## Results for crystals of space group P4/mmm that contain cobalt: densities

I calculated the densities of 19 crystals of space group P4/mmm that contain cobalt with PBE, using VASP, and the values are collected below. I list the mean atomic mass for reference. It comes from the formula, not from the calculations.

```
crystal	density (g/cm³)	mean atomic mass (u)
Ta4Co2WMo	14.72	140
Co3Pt2Mo5	12.48	105
Co9PdPt2	11.66	86
CoNi9Pt2	11.48	81
Co6WMo	11.37	79
Co2NiRu	9.87	69
FeCo2SnC	8.85	61
Ti4Co5Pt	8.65	68
TiTaAl2Co4	8.52	65
Ti2Co5NiMo2	8.29	64
Fe8Co7Ni	8.27	57
Mn2FeCo	8.20	56
Co4CuPd	7.52	68
CoPtSi4	7.01	61
YGa5Co	6.75	71
MgCo2CuN	6.07	44
TiTaAl5Co	5.77	53
CoPdSi4	5.34	46
Na5CoSO2	2.30	26
```

In general, where the mean atomic mass is higher, the density tends to be higher too. Compared with FeCo2SnC, YGa5Co has a higher mean atomic mass (71 u against 61 u) and still a density that is lower (6.75 g/cm³ against 8.85 g/cm³).

YGa5Co is less dense than FeCo2SnC even though its atoms are heavier. The reason is that they take up more room, with a volume per atom of 17.44 Å³ against 11.43 Å³. The mean density is 11.71 g/cm³ for the 4 crystals that contain molybdenum and 7.75 g/cm³ for the remaining ones.